**Formation energy and mean nearest-neighbour distance in a set of crystals that contain carbon**

This table gathers calculated formation energy and mean nearest-neighbour distance for 7 crystals that contain carbon. The calculations were done in SIESTA with PBE.

\begin{tabular}{lrr}
\hline
crystal & formation energy (eV/atom) & mean nearest-neighbour distance (Å) \\
\hline
GeSn2C (R3m) & 0.6729 & 2.3701 \\
Si11GeSn2C2 (Cm) & 0.3457 & 2.1994 \\
MoSi3C4 (P-43m) & 0.2059 & 1.9458 \\
TaSi5SnC5 (Cm) & 0.1986 & 1.9454 \\
Na6TeC (P-6m2) & 0.1526 & 2.7233 \\
TiCr3Al2C2 (P3m1) & -0.3379 & 2.1594 \\
V4ZnC3 (P6\_3/mmc) & -0.5240 & 2.1213 \\
\hline
\end{tabular}

In this table the mean nearest-neighbour distance and the formation energy are not related in any clear way. Of the crystals in the table, Na6TeC has the largest mean nearest-neighbour distance, at 2.7233 Å, and TaSi5SnC5 has the smallest mean nearest-neighbour distance, at 1.9454 Å.

Not every crystal in this set is necessarily one that can be made. Calculations like these do not settle that question, and some of the entries exist only on paper.